## Crystals of two elements: calculated volume per atom and formation energy

The volume per atom and formation energy given here for 11 crystals of two elements were obtained by calculation, with PBE as the method and VASP 6.6.1 as the code. The mean atomic mass is not a calculated result. It follows directly from the chemical formula.

| crystal | structure | volume per atom (Å³) | mean atomic mass (u) | formation energy (eV/atom) |
|---|---|---|---|---|
| NbP | NiAs type | 15.946 | 62 | -0.98 |
| Ba2Sb | Pnma | 43.312 | 132 | -0.81 |
| SrBi | Cmcm | 37.817 | 148 | -0.71 |
| Mg3S2 | R32 | 21.191 | 27 | -0.64 |
| NbSi2 | P6_222 | 14.712 | 50 | -0.56 |
| NiPt | P4/mmm | 13.397 | 127 | -0.10 |
| Nb4C5 | I4/m | 12.148 | 48 | -0.09 |
| TiBe | Imma | 12.701 | 28 | -0.07 |
| InAg | CsCl type | 21.641 | 111 | 0.04 |
| Co3Ir2 | Immm | 12.494 | 112 | 0.04 |
| Au2B3 | P6_3/mmc | 12.057 | 85 | 0.67 |

Looking at the volume per atom column, Ba2Sb stands at the top with 43.312 Å³, whereas Au2B3, at 12.057 Å³, has the smallest volume per atom of the table. Across the table, crystals with a higher formation energy mostly have a smaller volume per atom, although the link is not strict. One exception is InAg compared with NiPt. Although the formation energy of InAg is higher, at 0.04 eV/atom against -0.10 eV/atom, its volume per atom of 21.641 Å³ is larger than the 13.397 Å³ of NiPt. The tendency is broken by SrBi and NbP as well, since SrBi has the higher formation energy (-0.71 eV/atom against -0.98 eV/atom) while its volume per atom, 37.817 Å³, is larger than the 15.946 Å³ of NbP.